**Maximum atomic spin moment and maximum gap near the Fermi level of point defects in crystals that contain caesium**

Calculations with LDA in GPAW gave the maximum atomic spin moment and maximum gap near the Fermi level of the 7 point defects in crystals that contain caesium listed here.

| crystal | crystal structure | defect | max. spin moment of an atom (μB) | max. gap near the Fermi level (eV) |
|---|---|---|---|---|
| CsCl | Cmmm | Cl vacancy, −3% biaxial strain in the (110) plane, cell of 31 atoms | 0.01 | 4.2 |
| CsAlO2 | Fd-3m | Ge-doped, cell of 32 atoms | 0.14 | 3.7 |
| CsCaH3 | R-3m | Na-doped, −1% biaxial strain in the (111) plane, cell of 35 atoms | 0.03 | 2.7 |
| Cs2TeCl6 | Fm-3m | Mo-doped, cell of 36 atoms | 1.48 | 1.0 |
| Cs2ICl | R-3m | Cl interstitial, cell of 29 atoms | 0.13 | 3.4 |
| CsKHI | P4mm | Te-doped, cell of 32 atoms | 0.14 | 2.8 |
| CsICl2 | R-3m | Cl interstitial, cell of 33 atoms | 0.20 | 0.7 |

Crystals with a larger maximum atomic spin moment mostly had a smaller maximum gap near the Fermi level. Ge-doped CsAlO2 was an exception when compared with Na-doped CsCaH3. Its maximum atomic spin moment was larger, 0.14 μB against 0.03 μB, and yet its maximum gap near the Fermi level was larger, 3.7 eV against 2.7 eV. The largest maximum atomic spin moment was found for Mo-doped Cs2TeCl6, at 1.48 μB. The smallest maximum atomic spin moment belonged to the Cl vacancy in CsCl, at 0.01 μB.